MACE calculations at the MACE-MPA-0 level provide the elastic constant C13, elastic constant C44 and bulk modulus listed here for 8 crystals of space group P3m1 that contain oxygen.

| crystal | C13 (GPa) | C44 (GPa) | bulk modulus (GPa) |
|---|---|---|---|
| MgBe3O4 | 87 | 50.5 | 162 |
| MgCo2O3 | 100 | 47.9 | 140 |
| CaTiTeO2 | 54 | 48.0 | 78 |
| Zn2Cd3CuO6 | 82 | 13.7 | 103 |
| AlInCu2O4 | 86 | 3.5 | 112 |
| CaZnO2 | 75 | 23.7 | 90 |
| CaZnCd2O4 | 75 | 20.5 | 89 |
| Mg3Zn3Cd2O8 | 76 | 27.9 | 105 |

In most cases, the crystals whose bulk modulus is higher also have a higher elastic constant C13. One exception is MgBe3O4: its bulk modulus is higher than that of MgCo2O3 (162 GPa against 140 GPa), yet its elastic constant C13 is lower (87 GPa against 100 GPa). With 100 GPa, MgCo2O3 has the highest elastic constant C13 listed, while CaTiTeO2 has the lowest at 54 GPa.